# Maximum atomic spin moment, work function and density of states near the Fermi level of films that contain nickel

Quantum ESPRESSO calculations with PBE give the maximum atomic spin moment, work function and density of states near the Fermi level of the 11 films that contain nickel listed here.

| crystal | crystal structure | film | max. spin moment of an atom (μB) | work function (eV) | DOS within 0.2 eV of the Fermi level (states/eV per atom) |
|---|---|---|---|---|---|
| Ni3Pt(111) | Cu3Au type | 4.2 Å | 0.810 | 5.17 | 1.834 |
| GaNi3(111) | Cu3Au type | 4.1 Å | 0.427 | 4.84 | 1.314 |
| Ni2Rh3(100) | C2/m | 11.3 Å | 0.573 | 4.81 | 1.907 |
| CrNiTeSe(11-20) | – | 8 Å, Se at the surface | 3.070 | 4.79 | 0.743 |
| Fe3Co2Ni(100) | Cmmm | 7.8 Å | 2.970 | 4.73 | 0.925 |
| MnCoNiPd(110) | Pmm2 | 6.5 Å | 3.720 | 4.69 | 0.948 |
| FeNiPt(11-20) | P3m1 | 5.3 Å | 3.053 | 4.68 | 1.133 |
| VCrNi4(010) | – | 7 Å, Cr at the surface | 2.705 | 4.52 | 1.236 |
| Ni2Cu(11-20) | CdI2 type | 6.3 Å | 0.741 | 4.51 | 1.459 |
| Fe2NiCu(110) | P4/mmm | 3.6 Å | 2.858 | 4.48 | 0.951 |
| FeNi2(100) | I4/mmm | 5.0 Å | 2.895 | 4.38 | 1.377 |

The maximum atomic spin moment is largest for MnCoNiPd(110), at 3.720 μB, and smallest for GaNi3(111), at 0.427 μB. A higher density of states near the Fermi level tends to go with a smaller maximum atomic spin moment.

One departure: Ni3Pt(111) exceeds GaNi3(111) in density of states near the Fermi level (1.834 states/eV per atom against 1.314 states/eV per atom), while its maximum atomic spin moment of 0.810 μB is larger than the 0.427 μB of GaNi3(111). Crystals that contain iron (4 in total) average 2.944 μB in maximum atomic spin moment, the others 1.721 μB.